## Table of band gap, ionisation energy, surface energy and electron affinity for films with (11-20) faces

The table lists the band gap, ionisation energy, surface energy and electron affinity of 10 films with (11-20) faces, calculated with PBE in GPAW 26.7.0.

| crystal | crystal structure | film | band gap (eV) | ionisation energy (eV) | surface energy (J/m²) | electron affinity (eV) |
|---|---|---|---|---|---|---|
| SnPb2TeS2(11-20) | P3m1 | 4.3 Å | 1.365 | 4.65 | 0.14 | 3.282 |
| InCuO2(11-20) | R-3m | 6.7 Å | 0.303 | 4.75 | 0.80 | 4.450 |
| MgTe(11-20) | wurtzite | 4.6 Å | 2.962 | 5.98 | 0.26 | 3.019 |
| CaCd2P2(11-20) | P-3m1 | 4.3 Å | 1.139 | 4.69 | 0.65 | 3.548 |
| MgZnO2(11-20) | R-3m | 4.6 Å | 0.238 | 4.36 | 1.81 | 4.117 |
| YCuTeO(11-20) | P3m1 | 8.0 Å | 1.711 | 4.22 | -0.16 | 2.510 |
| InN(11-20) | wurtzite | 5.3 Å | 0.371 | 5.18 | 1.31 | 4.812 |
| ZnSiN2(11-20) | R3m | 4.6 Å | 1.036 | 5.55 | 1.29 | 4.509 |
| CaCdAsCl(11-20) | P-6m2 | 9.3 Å | 1.531 | 4.53 | 0.21 | 2.996 |
| In3AsP2(11-20) | P3m1 | 4.3 Å | 1.731 | 5.30 | 0.42 | 3.564 |

Highest value of surface energy: MgZnO2(11-20), 1.81 J/m². Lowest value: YCuTeO(11-20), -0.16 J/m². A higher surface energy generally goes with a larger electron affinity. MgZnO2(11-20) and ZnSiN2(11-20) run against this tendency. MgZnO2(11-20) has the higher surface energy, 1.81 J/m² against 1.29 J/m², but its electron affinity, 4.117 eV, is smaller than the 4.509 eV of ZnSiN2(11-20). Of the crystals in the table, 3 contain tellurium. Their mean surface energy is 0.08 J/m², against 0.93 J/m² for the remaining ones.